# Values of formation energy, effective electron mass, minimum direct gap and volume per atom for crystals of space group R-3m that contain nitrogen

Each row of the table is one of 15 crystals of space group R-3m that contain nitrogen. The columns hold formation energy, effective electron mass, minimum direct gap and volume per atom, and these were computed in VASP 6.6.1 with PBEsol.

```
crystal    formation energy (eV/atom)  electron mass (mₑ)  minimum direct gap (eV)  volume per atom (Å³)
Al3NO3                          -2.63               0.364                      4.1                   9.1
ScAl2GaN4                       -1.21               0.458                      2.1                   9.3
YAl4N5                          -1.32               0.462                      1.2                   9.5
Ga6InN7                         -0.11               0.221                      0.8                   9.9
Y2Al5N7                         -1.32               0.390                      1.4                  10.0
Ga4InN5                         -0.08               0.227                      0.9                  10.0
HfZnN2                          -1.04               0.561                      2.6                  10.9
Sc3NO3                          -3.08               0.621                      1.8                  12.3
NaSbN2                          -0.01               0.194                      2.0                  12.6
GeSn5N8                          0.04               0.100                      0.3                  12.7
Y2Sc2InN5                       -1.52               0.312                      1.2                  12.7
Y2In5N7                         -0.45               0.122                      0.8                  13.0
Li4BrN                          -0.85               0.393                      1.9                  13.4
Li9P2N                          -0.49               0.372                      1.4                  16.3
KN3                             -0.24               1.087                      4.5                  20.2
```

Of all the crystals here, KN3 has the largest effective electron mass, with 1.087 mₑ. The smallest effective electron mass is found for GeSn5N8, with 0.100 mₑ. On the whole, a larger minimum direct gap goes with a larger effective electron mass in this table. A few crystals may not follow this. The tendency does not hold everywhere. Take NaSbN2 and YAl4N5. The minimum direct gap of NaSbN2 is 2.0 eV and that of YAl4N5 is 1.2 eV, so NaSbN2 has the larger minimum direct gap. Even so, the effective electron mass of NaSbN2 is smaller than that of YAl4N5, 0.194 mₑ compared with 0.462 mₑ. Averaged over the 4 crystals that contain indium, the effective electron mass is 0.221 mₑ. Averaged over all other crystals, it is 0.455 mₑ.